# Computed minimum direct gaps of crystals that contain bromine

This table holds calculated minimum direct gaps for 12 crystals that contain bromine. The calculations used r2SCAN+D3(BJ) and were run in VASP. The crystal structures used here had been relaxed beforehand with PBE+D3(BJ). The mean atomic mass column is derived from the formulas, not from the calculations.

| crystal | minimum direct gap (eV) | mean atomic mass (u) |
|---|---|---|
| SiPBr (Ima2) | 1.5 | 46 |
| Na2CuBr2Cl (P3m1) | 2.1 | 51 |
| BeBr2 (Ibam) | 6.1 | 56 |
| MgBr2 (CdI2 type) | 5.2 | 61 |
| Mg2SnBr6 (C2/m) | 3.2 | 72 |
| CaCdBr4 (C2/m) | 3.6 | 79 |
| In2BrN (R3m) | 0.8 | 81 |
| MgCdI2Br2 (Pmm2) | 2.9 | 92 |
| BiSbBr6 (C2) | 2.6 | 101 |
| CdHg3Br8 (P-42m) | 1.9 | 113 |
| BiSeBr (Pnma) | 1.9 | 123 |
| AuBr (I4_1/amd) | 2.1 | 138 |

There is no clear trend linking the minimum direct gap to the mean atomic mass in these results. In this set, BeBr2 has the largest minimum direct gap and In2BrN the smallest minimum direct gap, with values of 6.1 eV and 0.8 eV.